For 6 films that contain magnesium we calculated the mean nearest-neighbour distance, minimum direct gap and surface energy with AM05 in SIESTA, and the results are in the table below.

| crystal | crystal structure | film | mean nearest-neighbour distance (Å) | minimum direct gap (eV) | surface energy (J/m²) |
|---|---|---|---|---|---|
| MgTe(10-10) | NiAs type | 7.3 Å | 2.934 | 2.0 | 0.47 |
| SrMgTeSe(11-20) | R3m | 4.3 Å | 2.716 | 2.4 | 0.40 |
| MgCd2HgSe4(010) | Cm | 8.6 Å | 2.601 | 1.6 | 0.30 |
| MgS(001) | rock salt | 7.8 Å | 2.559 | 3.2 | 0.52 |
| MgZnSe2(10-10) | P6_3mc | 3.6 Å | 2.441 | 2.7 | 0.35 |
| MgF2(110) | rutile | 9.8 Å | 1.978 | 5.7 | 0.69 |

In terms of minimum direct gap, MgCd2HgSe4(010) sits at the low end with 1.6 eV and MgF2(110) at the high end with 5.7 eV. On the whole, the minimum direct gap and the mean nearest-neighbour distance move in opposite directions: a larger minimum direct gap tends to come with a smaller mean nearest-neighbour distance. MgTe(10-10) and MgCd2HgSe4(010) go the other way. Although the minimum direct gap of MgTe(10-10) (2.0 eV) is larger than that of MgCd2HgSe4(010) (1.6 eV), the mean nearest-neighbour distance of MgTe(10-10) (2.934 Å) is larger than that of MgCd2HgSe4(010) (2.601 Å). The mean minimum direct gap is 2.2 eV for the 3 crystals that contain selenium and 3.6 eV for all other crystals in the table.